# Defect formation energy, outward shift of the neighbours and maximum shift of a host atom for point defects in crystals that contain antimony

The values in the table are not measured but calculated: defect formation energy, outward shift of the neighbours and maximum shift of a host atom for 14 point defects in crystals that contain antimony, obtained with PBE in Quantum ESPRESSO.

\begin{tabular}{lrrrrr}
\hline
crystal & crystal structure & defect & defect formation energy (eV) & mean outward shift of neighbours (Å) & max. shift of a host atom (Å) \\
\hline
In4SbAs2P & R3m & P vacancy, cell of 31 atoms & 1.623 & -0.293 & 1.24 \\
AlInSbAs & P222\_1 & Al vacancy, cell of 31 atoms & 2.594 & -0.283 & 0.50 \\
Al4SbPN2 & Pm & P-on-Sb antisite, cell of 32 atoms & -1.632 & -0.220 & 0.27 \\
AlSb & zinc blende & Al vacancy, cell of 31 atoms & 2.375 & -0.203 & 0.20 \\
BiSbAs2O10 & P-1 & O vacancy (site 2 of 5), cell of 27 atoms & 1.639 & -0.192 & 0.21 \\
Ga4In2Sb3As3 & P3m1 & As-on-Sb antisite (site 2 of 3), cell of 36 atoms & -0.297 & -0.142 & 0.17 \\
CdCuSb & half-Heusler & Cu-on-Cd antisite, cell of 24 atoms & 0.391 & -0.106 & 0.11 \\
SrSb2O6 & P-31m & O vacancy, cell of 26 atoms & 3.450 & -0.054 & 0.18 \\
Nb2MnCoSb2 & R3m & Mn-on-Co antisite, cell of 24 atoms & 1.095 & -0.016 & 0.03 \\
Cs3Sb2Br9 & P-3m1 & Cs vacancy (site 2 of 2), cell of 27 atoms & 4.143 & -0.002 & 0.17 \\
NbSbO5 & Cc & O vacancy (next to 2 Sb), cell of 27 atoms & 1.901 & 0.027 & 0.32 \\
In5SbP4 & R3m & Sb-on-In antisite (site 5 of 5), cell of 30 atoms & 1.818 & 0.126 & 0.17 \\
Ga2SbAs & R3m & Sb-on-Ga antisite (next to 3 As and 1 Sb), cell of 28 atoms & 1.560 & 0.238 & 0.31 \\
RuSb2 & Pnnm & Sb-on-Ru antisite, −2.4\% biaxial strain in the (001) plane, cell of 24 atoms & 2.874 & 0.257 & 0.38 \\
\hline
\end{tabular}

If we sort the crystals by defect formation energy, the maximum shift of a host atom goes up and down without a clear pattern. Averaged over the 3 crystals that contain phosphorus, the maximum shift of a host atom is 0.56 Å, against 0.23 Å for the remaining crystals.